Computed density of states near the Fermi level and maximum shift of a host atom for point defects in crystals that contain copper

Using PBEsol in Quantum ESPRESSO 7.5, we computed the density of states near the Fermi level and maximum shift of a host atom of 7 point defects in crystals that contain copper. The table summarizes what came out.

| crystal | crystal structure | defect | DOS within 0.4 eV of the Fermi level (states/eV per atom) | max. shift of a host atom (Å) |
|---|---|---|---|---|
| Cu | fcc | C interstitial, cell of 28 atoms | 0.319 | 0.103 |
| ZnCu2 | I4/mmm | O interstitial, cell of 28 atoms | 0.266 | 0.223 |
| NbAlCuRu | Pmmm | Cu-on-Nb antisite, cell of 32 atoms | 0.513 | 0.088 |
| Cu3Ag | Cu3Au type | Cu vacancy, cell of 31 atoms | 0.308 | 0.115 |
| Hf2Cu | I4/mmm | O interstitial, cell of 28 atoms | 0.587 | 0.118 |
| CaCuO2 | P4/mmm | Cu vacancy, cell of 31 atoms | 0.201 | 0.128 |
| AlNiCu | P3m1 | Ni-on-Cu antisite, cell of 27 atoms | 0.601 | 0.029 |

Of the crystals listed, the O interstitial in ZnCu2 has the largest maximum shift of a host atom (0.223 Å) and the Ni-on-Cu antisite in AlNiCu has the smallest maximum shift of a host atom (0.029 Å). The table shows an inverse tendency between density of states near the Fermi level and maximum shift of a host atom. A higher density of states near the Fermi level mostly comes with a smaller maximum shift of a host atom. The O interstitial in Hf2Cu and the C interstitial in Cu go against this tendency. The density of states near the Fermi level of the O interstitial in Hf2Cu (0.587 states/eV per atom) is higher than that of the C interstitial in Cu (0.319 states/eV per atom), yet its maximum shift of a host atom (0.118 Å) is larger than the maximum shift of a host atom of the C interstitial in Cu (0.103 Å).